Below are bulk modulus, mean nearest-neighbour distance and shear modulus of 10 elemental crystals, all computed with vdW-DF-C09 in SIESTA 5.4.2.

| crystal | structure | bulk modulus (GPa) | mean nearest-neighbour distance (Å) | shear modulus (GPa) |
|---|---|---|---|---|
| Ag | fcc | 113 | 2.87 | 33.2 |
| Al | fcc | 79 | 2.86 | 33.2 |
| Pd | fcc | 205 | 2.74 | 53.0 |
| Mo | bcc | 284 | 2.72 | 130.8 |
| Ir | fcc | 365 | 2.72 | 227.4 |
| Rh | fcc | 293 | 2.68 | 169.5 |
| Co | fcc | 255 | 2.45 | 116.8 |
| Si | R-3 | 82 | 2.38 | 63.2 |
| Si | Cmcm | 79 | 2.36 | 43.8 |
| Si | Ia-3 | 85 | 2.36 | 59.4 |

By and large, the crystals with the higher bulk modulus are also those with the higher shear modulus. Compare Ag with Si (R-3). With 113 GPa, Ag has the higher bulk modulus (against 82 GPa), yet its shear modulus of 33.2 GPa is lower than the 63.2 GPa of Si (R-3). For the 3 crystals that contain silicon, the mean bulk modulus comes to 82 GPa. The remaining crystals give 228 GPa.